This table holds the calculated basal-plane Drude plasma energy and density of 9 crystals that contain osmium. The calculations were done in VASP at the PBEsol level.

```
crystal           basal-plane Drude plasma energy (eV)  density (g/cm³)
OsO2 (rutile)                                    3.427             11.6
Co5Os (R32)                                      4.002             12.5
YOs2Si2 (I4/mmm)                                 4.522             10.6
CoOs (P-3m1)                                     5.961             16.7
CoOs (P-6m2)                                     6.115             16.6
CoOs (WC type)                                   7.183             17.0
RuOs (WC type)                                   8.139             17.8
RuOs (P-3m1)                                     8.192             17.7
RuOs (P-6m2)                                     8.207             17.7
```

RuOs (P-6m2) has the highest basal-plane Drude plasma energy of all entries (8.207 eV), while OsO2 has the lowest (3.427 eV). Crystals with a higher density mostly have a higher basal-plane Drude plasma energy as well.

An exception: RuOs (WC type) has a density of 17.8 g/cm³ and RuOs (P-6m2) one of 17.7 g/cm³, so the density of RuOs (WC type) is higher. Even so, the basal-plane Drude plasma energy of RuOs (WC type) (8.139 eV) is lower than that of RuOs (P-6m2) (8.207 eV). If you take only the 3 crystals that contain ruthenium, the mean basal-plane Drude plasma energy is 8.179 eV, compared with 5.202 eV for the rest.